This table contains calculated values of maximum zone-centre phonon frequency without LO shift and volume per atom for 17 crystals of space group Pm-3m. The calculations used PBEsol and were carried out in VASP. The mean atomic mass is not a calculated result. It follows directly from the chemical formula.

| crystal | max. phonon at Γ, no LO shift (cm⁻¹) | mean atomic mass (u) | volume per atom (Å³) |
|---|---|---|---|
| YAl3N4 | 742.20 | 28.2 | 10.3 |
| PrB6 | 1323.08 | 29.4 | 9.8 |
| Ti3AlN | 648.68 | 36.9 | 13.7 |
| Na3TeF | 243.46 | 43.1 | 20.4 |
| Fe4N | 628.83 | 47.5 | 10.1 |
| CoRu3Si8 | 367.75 | 48.9 | 14.2 |
| TiMo3N4 | 453.95 | 49.0 | 9.8 |
| GaFe3C | 699.06 | 49.9 | 10.3 |
| CdSn3O4 | 178.05 | 66.6 | 15.2 |
| Ti3AuC | 706.34 | 70.5 | 14.1 |
| HfIn3N4 | 470.60 | 72.4 | 12.6 |
| Hf3SiN4 | 529.59 | 77.4 | 11.2 |
| LaGa6 | 398.42 | 79.6 | 28.1 |
| GaCd3N | 374.65 | 84.2 | 19.0 |
| Ba3GeO | 191.60 | 100.1 | 29.8 |
| SnPb3S4 | 132.05 | 108.6 | 25.3 |
| Lu4Bi3P | 161.86 | 169.7 | 26.7 |

A higher maximum zone-centre phonon frequency without LO shift is mostly accompanied by a smaller volume per atom. The tendency does not hold for Ti3AuC compared with TiMo3N4. Although the maximum zone-centre phonon frequency without LO shift of Ti3AuC is higher (706.34 cm⁻¹ against 453.95 cm⁻¹), its volume per atom, 14.1 Å³, is larger than the 9.8 Å³ of TiMo3N4. The highest maximum zone-centre phonon frequency without LO shift in the table belongs to PrB6 (1323.08 cm⁻¹), the lowest to SnPb3S4 (132.05 cm⁻¹).